### Overview of density, mean nearest-neighbour distance and maximum zone-centre phonon frequency without LO shift in crystals that contain indium

Calculated with r2SCAN in VASP 6.6.1, the density, mean nearest-neighbour distance and maximum zone-centre phonon frequency without LO shift of 6 crystals that contain indium are collected in the table below.

```
crystal     structure  density (g/cm³)  mean nearest-neighbour distance (Å)  max. phonon at Γ, no LO shift (cm⁻¹)
In4BiSb3         I4mm             7.04                                2.998                                156.66
GaInN2           P3m1             6.53                                1.998                                660.89
InBN2            P3m1             6.04                                1.705                               1147.94
AlGa2InSb4       Pmm2             5.22                                2.686                                325.90
AlInAsP           R3m             4.24                                2.464                                419.20
AgInTe2          P3m1             5.77                                2.775                                184.92
```

Of all entries, In4BiSb3 has the largest mean nearest-neighbour distance, at 2.998 Å, and InBN2 the smallest, at 1.705 Å. Maximum zone-centre phonon frequency without LO shift runs exactly opposite to mean nearest-neighbour distance: the ranking by one is the ranking by the other turned around.